### Results for point defects in crystals that contain aluminium: change in volume per atom, distance to the site's neighbours and density of states near the Fermi level

The following table holds the change in volume per atom, distance to the site's neighbours and density of states near the Fermi level of 7 point defects in crystals that contain aluminium. Each value was obtained from an LDA calculation in VASP 6.6.1.

| crystal | crystal structure | defect | change in volume (%) | mean distance to neighbours (Å) | DOS within 0.4 eV of the Fermi level (states/eV per atom) |
|---|---|---|---|---|---|
| AlCu | C2/m | 6.67% Ga | −0.03 | 2.643 | 0.2 |
| Al3InC3 | P-6m2 | 8.33% N | −1.15 | 2.045 | 0.2 |
| AlAg | WC type | 5.56% Si, −0.8% biaxial strain in the (0001) plane | 0.21 | 2.811 | 0.3 |
| Al2Cu | CdI2 type | 25% Zn | −2.91 | 2.694 | 0.3 |
| Al5Cu2 | P-1 | Sn-doped, cell of 35 atoms | 1.91 | 2.808 | 0.3 |
| AlW3C2 | P6_3/mmc | 25% Ga | −0.23 | 2.892 | 0.6 |
| ZrHfAl | Ima2 | 12.5% W | −2.00 | 3.155 | 0.9 |

Crystals with a higher density of states near the Fermi level tend to have a larger distance to the site's neighbours as well.